We report here the ionisation energy and band gap of 6 films that contain silicon, as calculated at the HSE06 level in Quantum ESPRESSO 7.5. Structural relaxation had been performed separately, using PBE, before the properties were calculated.

```
crystal,crystal structure,film,ionisation energy (eV),band gap (eV)
SiC(10-10),P6_3mc,"10.7 Å, H-capped",5.593,3.604
Si3Br(111),–,"10 Å, H-capped, Br at the surface",5.905,1.575
Si3H(111),–,"10 Å, H-capped, H at the surface",5.218,1.793
Si3F(111),–,"10 Å, H-capped, F at the surface",7.301,1.590
Si3Cl(111),–,"10 Å, H-capped, Cl at the surface",6.313,1.629
TiSi3C4(11-20),P3m1,7.8 Å,5.131,1.530
```

For the crystals in the table, the ionisation energy and the band gap appear to be unrelated. The largest band gap in the table is that of SiC(10-10) (3.604 eV), and the smallest is that of TiSi3C4(11-20) (1.530 eV).